Crystals of four elements: transverse speed of sound, longitudinal speed of sound, density and estimated Vickers hardness

The transverse speed of sound, longitudinal speed of sound, density and estimated Vickers hardness shown below were not measured but calculated, with MACE-MPA-0 in MACE 0.3.16, for 10 crystals of four elements.

| crystal | structure | transverse speed of sound (km/s) | longitudinal speed of sound (km/s) | density (g/cm³) | estimated Vickers hardness (GPa) |
|---|---|---|---|---|---|
| AlGaIn6N8 | P3m1 | 3.100 | 5.76 | 6.33 | 9.2 |
| Ga2In3SbAs4 | Imm2 | 2.067 | 3.93 | 5.26 | 3.4 |
| AlGaIn4Sb6 | Pm | 1.922 | 3.64 | 5.25 | 2.9 |
| Ga3InSb3P | Pm | 2.157 | 3.96 | 5.15 | 3.6 |
| AlGaSbAs | R3m | 2.461 | 4.51 | 4.54 | 4.2 |
| AlGa3P2N2 | Cmm2 | 3.050 | 5.76 | 4.31 | 6.0 |
| Al3InSbAs3 | Cm | 2.546 | 4.82 | 4.30 | 4.2 |
| AlGa2As2P | Pm | 3.000 | 5.49 | 4.25 | 5.8 |
| Al2GaSbP2 | P3m1 | 3.076 | 5.74 | 3.63 | 5.2 |
| Al3SbAsP | P3m1 | 2.985 | 5.69 | 3.53 | 4.7 |

Reading down the column, we find that the transverse speed of sound is highest for AlGaIn6N8, at 3.100 km/s, and lowest for AlGaIn4Sb6, at 1.922 km/s. As a rule of thumb for this table, a higher longitudinal speed of sound mostly comes with a higher transverse speed of sound, even if not every pair of crystals follows it.

The comparison of AlGa3P2N2 with Al2GaSbP2 goes against the trend. Although AlGa3P2N2 has the higher longitudinal speed of sound of the two, 5.76 km/s rather than 5.74 km/s, its transverse speed of sound is lower: 3.050 km/s against 3.076 km/s. It can also help to split the table into groups. The 7 crystals that contain antimony have a mean transverse speed of sound of 2.459 km/s, while the rest have a mean of 3.050 km/s.